# Data set: formation energy and density of crystals of two elements

The table below covers 11 crystals of two elements and gives the formation energy and density of each. SevenNet-l3i5 calculations in SevenNet 0.13.0 supply every value.

| crystal | structure | formation energy (eV/atom) | density (g/cm³) |
|---|---|---|---|
| Ti8C5 | R-3m | -0.81 | 4.539 |
| LiAu | CsCl type | -0.54 | 10.961 |
| GaN | zinc blende | -0.51 | 5.910 |
| YB6 | Pm-3m | -0.41 | 3.701 |
| Zr2Ni | I4/mcm | -0.33 | 7.202 |
| CaZn5 | P6/mmm | -0.24 | 5.641 |
| NbCo3 | Cu3Au type | -0.17 | 9.213 |
| PtPb | P6/mmm | -0.13 | 13.841 |
| LiC6 | P6/mmm | -0.11 | 2.182 |
| Al3Ag | Cmmm | 0.03 | 4.667 |
| Co4N | Pm-3m | 0.03 | 8.016 |

Across these crystals, the density and the formation energy do not relate in any obvious pattern. PtPb has the highest density in the table, at 13.841 g/cm³, and LiC6 has the lowest, at 2.182 g/cm³.